Volume per atom and minimum optical phonon frequency across a set of crystals that contain gallium

The table summarizes MACE-MPA-0 results from MACE for the volume per atom and minimum optical phonon frequency of 10 crystals that contain gallium. Only the mean atomic mass is not computed here. It is fixed by the formula of each crystal.

```
crystal      structure  volume per atom (Å³)  mean atomic mass (u)  min. optical phonon at Γ (cm⁻¹)
GaAu2Sn2Sb       P-4m2                 24.97                   137                            26.86
GaCuTeSe        P4/mmm                 21.15                    85                           −89.29
Ga3InSb2P2          Pm                 26.56                    79                            41.58
ScGaInAs3         I4mm                 22.62                    76                            37.30
Li2GaAu          F-43m                 15.18                    70                           118.86
Mn3Ga2Co6Si      P-3m1                 11.55                    57                            97.52
GaCdS2Cl          P2/m                 24.33                    56                           −32.99
Mn2AlGa2          Cmmm                 14.21                    55                            55.20
YGa2N3            Cmcm                 11.95                    45                          −282.71
NbGaO4          Pmc2_1                 12.83                    38                           −47.50
```

The largest volume per atom in the table belongs to Ga3InSb2P2 (26.56 Å³), and the smallest to Mn3Ga2Co6Si (11.55 Å³). Broadly, crystals with a higher mean atomic mass also tend to have a larger volume per atom.

GaCuTeSe does not fit this tendency: its mean atomic mass is higher than that of GaCdS2Cl (85 u against 56 u), yet its volume per atom is smaller (21.15 Å³ against 24.33 Å³). GaCdS2Cl and Mn2AlGa2 have nearly the same mean atomic mass (56 u and 55 u), yet their volume per atom values differ clearly, at 24.33 Å³ and 14.21 Å³. In the phonon table, negative frequencies stand for imaginary ones, so any structure that shows them is not stable in the form listed. Not all of these crystals need be possible to make, and calculations of this kind cannot settle the question. Some exist only on paper.